## Data brief: mean nearest-neighbour distance, formation energy and density of crystals that contain cobalt

The table lists the mean nearest-neighbour distance, formation energy and density of 9 crystals that contain cobalt, calculated with PBEsol in VASP. The mean atomic mass column followed directly from each formula and was not calculated.

\begin{tabular}{lrrrr}
\hline
crystal & mean nearest-neighbour distance (Å) & formation energy (eV/atom) & density (g/cm³) & mean atomic mass (u) \\
\hline
Li2NbCo3O8 (R-3m) & 1.9051 & -1.774 & 5.2 & 29.4 \\
CoNiPt6Si8 (Cm) & 2.3527 & -0.717 & 11.1 & 94.5 \\
Co2NiPtSi4 (Pm) & 2.2837 & -0.652 & 8.1 & 60.5 \\
Co2NiRu2Si10 (Cm) & 2.3121 & -0.480 & 5.4 & 44.0 \\
Al6CoCu2Ag (P3m1) & 2.4221 & -0.259 & 5.1 & 45.6 \\
Co2Sn3 (P-4c2) & 2.5238 & -0.026 & 9.0 & 94.8 \\
MnCo6 (P-3m1) & 2.4091 & 0.006 & 9.5 & 58.4 \\
CoNi2Cu2 (R3m) & 2.4464 & 0.038 & 9.4 & 60.7 \\
CoAg (P3m1) & 2.5218 & 0.262 & 10.1 & 83.4 \\
\hline
\end{tabular}

The highest formation energy in the table belonged to CoAg (0.262 eV/atom), the lowest to Li2NbCo3O8 (−1.774 eV/atom). The formation energy mostly rose with the mean nearest-neighbour distance across the table. Co2Sn3 (mean nearest-neighbour distance 2.5238 Å, formation energy −0.026 eV/atom) and CoNi2Cu2 (mean nearest-neighbour distance 2.4464 Å, formation energy 0.038 eV/atom) did not fit: the crystal with the larger mean nearest-neighbour distance had the lower formation energy.